This table collects calculated density of states near the Fermi level and Fermi velocity for 6 crystals with the Heusler structure, obtained with LDA in Elk. The crystal structures had been relaxed with PBE before these calculations. The mean atomic mass is taken from the formula, so it is not an output of the calculations.

| crystal | mean atomic mass (u) | DOS within 0.2 eV of the Fermi level (states/eV per atom) | mean Fermi velocity (×10⁵ m/s) |
|---|---|---|---|
| LiGa2Ru | 61.86 | 0.427 | 7.1 |
| Li2LaPb | 90.00 | 0.425 | 5.5 |
| LiGa2Ni | 51.27 | 0.280 | 8.7 |
| Li2CdPb | 83.37 | 0.344 | 10.5 |
| LiGa2Pt | 85.37 | 0.233 | 10.7 |
| LiGa2Pd | 63.20 | 0.271 | 10.0 |

Crystals with a higher density of states near the Fermi level mostly have a lower Fermi velocity. An exception is LiGa2Ru, whose density of states near the Fermi level of 0.427 states/eV per atom is higher than that of Li2LaPb (0.425 states/eV per atom), while its Fermi velocity, 7.1 ×10⁵ m/s, is higher than that of Li2LaPb, 5.5 ×10⁵ m/s. The density of states near the Fermi level ranges from 0.233 states/eV per atom for LiGa2Pt to 0.427 states/eV per atom for LiGa2Ru. The density of states near the Fermi level decreases at every step in the series LiGa2Ni 0.280 states/eV per atom, LiGa2Pd 0.271 states/eV per atom, LiGa2Pt 0.233 states/eV per atom, where one element is replaced by the next one down its group.